Crystals with the half-Heusler structure and their calculated band gaps

For 9 crystals with the half-Heusler structure, the band gaps were calculated with HSE06 using VASP, and the results are collected in the table below. The crystal structures used in these calculations had previously been relaxed with r2SCAN. The mean atomic mass requires no calculation. It is obtained from the formula of each crystal.

| crystal | band gap (eV) | mean atomic mass (u) |
|---|---|---|
| TiPdGe | 0.99 | 75.6 |
| NbRhPb | 1.47 | 134.3 |
| InNiBi | 0.00 | 127.5 |
| NaSrSb | 2.16 | 77.5 |
| TiInAu | 0.72 | 119.9 |
| ScNiSb | 0.40 | 75.1 |
| ZrPdGe | 0.89 | 90.1 |
| HfPdGe | 0.82 | 119.2 |
| TiRuTe | 1.69 | 92.2 |

No clear connection between the mean atomic mass and the band gap can be discerned in these data. Replacing one element by the next member of its group, as in TiPdGe 0.99 eV, ZrPdGe 0.89 eV, HfPdGe 0.82 eV, lowers the band gap at each step.